For 9 crystals that contain silicon, the table gives the longitudinal speed of sound, shear modulus and elastic constant C13 as calculated in MACE 0.3.16 at the MACE-MPA-0 level.

```
crystal             longitudinal speed of sound (km/s)  shear modulus (GPa)  C13 (GPa)
SiGe2Sn (P-4m2)                                  4.251                 23.2         46
ZnSiBi2O6 (R3)                                   3.908                 25.6         35
SrTiRu2Si2 (P4mm)                                4.430                 27.8         49
Co2Ni2IrSi10 (R3m)                               6.602                 53.3        139
Zr2TiSiO8 (I-4m2)                                8.082                 71.3        138
TiVSiC (R3m)                                     7.519                 71.4        113
Si2C (I-4m2)                                     9.081                 72.1        112
CoWSi2Ge2 (P4/mmm)                               5.704                 90.4        101
Si7GeC8 (R3m)                                   10.823                152.5         61
```

Si7GeC8 has the highest shear modulus in the table, 152.5 GPa, and SiGe2Sn has the lowest shear modulus, 23.2 GPa. The shear modulus and the longitudinal speed of sound tend to rise together: a higher shear modulus usually comes with a higher longitudinal speed of sound. CoWSi2Ge2 and Zr2TiSiO8 run counter to this tendency. The shear modulus of CoWSi2Ge2 (90.4 GPa) exceeds that of Zr2TiSiO8 (71.3 GPa), whereas the longitudinal speed of sound of CoWSi2Ge2 (5.704 km/s) is lower than that of Zr2TiSiO8 (8.082 km/s).